The table lists the change in volume per atom and distance to the site's neighbours of 17 point defects in crystals that contain sulfur, which I calculated with PBEsol in VASP.

```
crystal     crystal structure                                             defect  change in volume (%)  mean distance to neighbours (Å)
Ga2CdS4                spinel                                           12.5% Sb                   1.4                            2.590
In2CuPS2                I-4m2                                             25% As                   2.1                            2.486
SnS2                 I4_1/amd                         Cl-doped, cell of 24 atoms                   0.3                            2.762
Cd2SeS                   P3m1                                           12.5% As                   0.6                            2.583
Cd3SnS4                  Cmmm                                             25% As                   0.6                            2.736
NiS                 NiAs type                                           5.56% Cr                   0.6                            2.430
CdPbS2                   R-3m                         Sb-doped, cell of 28 atoms                  -0.6                            2.799
Li2VCuS4                P-42m                         Ti-doped, cell of 32 atoms                   1.0                            2.249
Pb2SeS                   R-3m  14.3% P, +1.5% biaxial strain in the (0001) plane                  -0.2                            2.896
CuInS2                  I-42d                         Te-doped, cell of 32 atoms                   2.2                            2.639
Cu2ZnSnS4                 I-4                         Li-doped, cell of 32 atoms                  -0.1                            2.359
MgZnCd2S4                P3m1                         Fe-doped, cell of 32 atoms                  -0.3                            2.350
Mg3ZnS4                 Pm-3m                         Ag-doped, cell of 32 atoms                   0.7                            2.666
MgZn3Se2S2               P3m1                         Cu-doped, cell of 32 atoms                  -0.8                            2.370
Cr2CdS4                spinel                                            6.25% P                  -0.2                            2.384
Cd8SeS7                  Cmmm                         As-doped, cell of 32 atoms                   0.7                            2.750
CaLi2GeSO3                 Cm                         Ga-doped, cell of 32 atoms                  -0.2                            1.850
```

Across these crystals, the distance to the site's neighbours shows no clear dependence on the change in volume per atom. The largest change in volume per atom I found is that of Te-doped CuInS2 (2.2 %). The smallest change in volume per atom is that of Cu-doped MgZn3Se2S2 (-0.8 %).